The following table contains calculated density of states near the Fermi level and net spin moment per atom for 6 films that contain boron. The calculations used LDA as implemented in SIESTA. Structural relaxation preceded these calculations and was performed with PBE.

| crystal | crystal structure | film | DOS within 0.2 eV of the Fermi level (states/eV per atom) | net moment per atom (μB) |
|---|---|---|---|---|
| Mn3BP2(100) | – | 8 Å, B at the surface | 0.76 | 0.84 |
| MnB(001) | Pnma | 6.2 Å | 0.84 | 0.74 |
| FeCoNi2B2(110) | Fmm2 | 3.6 Å | 0.89 | 0.67 |
| CoNi3B2(110) | Fmm2 | 7.3 Å | 0.95 | 0.14 |
| CoNiB(010) | Ima2 | 9.9 Å | 1.02 | 0.15 |
| Co2B(101) | I4/mcm | 8.1 Å | 1.28 | 0.63 |

The largest and smallest values of the net spin moment per atom are those of Mn3BP2(100) (0.84 μB) and CoNi3B2(110) (0.14 μB). The table shows a tendency for the net spin moment per atom and the density of states near the Fermi level to vary in opposite directions.

Although Co2B(101) has a larger net spin moment per atom than CoNi3B2(110) (0.63 μB and 0.14 μB), its density of states near the Fermi level of 1.28 states/eV per atom is higher than the 0.95 states/eV per atom of CoNi3B2(110). Averaged over the 3 crystals that contain nickel, the net spin moment per atom is 0.32 μB. Over the other crystals it is 0.74 μB.